# Mean nearest-neighbour distance and density across crystals of two elements

The table lists the mean nearest-neighbour distance and density of 15 crystals of two elements, all calculated with AM05 in VASP 6.6.1.

```
crystal    structure  mean nearest-neighbour distance (Å)  density (g/cm³)
NbW6          I4/mmm                                2.717             18.0
Cu2Ir         I4/mmm                                2.552             14.3
AgRu            R-3m                                2.706             11.8
In3Os       P4_2/mnm                                2.662             10.0
BaHg       CsCl type                                3.563              8.1
V3Sn           Pm-3n                                2.523              7.7
HgS      zinc blende                                2.557              7.5
NiO             R-3m                                2.057              7.1
V3B2          P4/mbm                                2.076              6.0
AlCu       CsCl type                                2.562              5.8
ZnSe     zinc blende                                2.448              5.3
SeS           P4/mmm                                2.619              4.8
SiC           P6_3mc                                1.884              3.2
Li3As       P6_3/mmc                                2.544              2.5
TiO2        P6_3/mmc                                1.807              1.8
```

The mean nearest-neighbour distance spans from 1.807 Å for TiO2 to 3.563 Å for BaHg. The table shows a tendency for the mean nearest-neighbour distance to rise along with the density. An exception appears between V3Sn (density 7.7 g/cm³, mean nearest-neighbour distance 2.523 Å) and SeS (density 4.8 g/cm³, mean nearest-neighbour distance 2.619 Å). The density is higher for V3Sn, but its mean nearest-neighbour distance is smaller.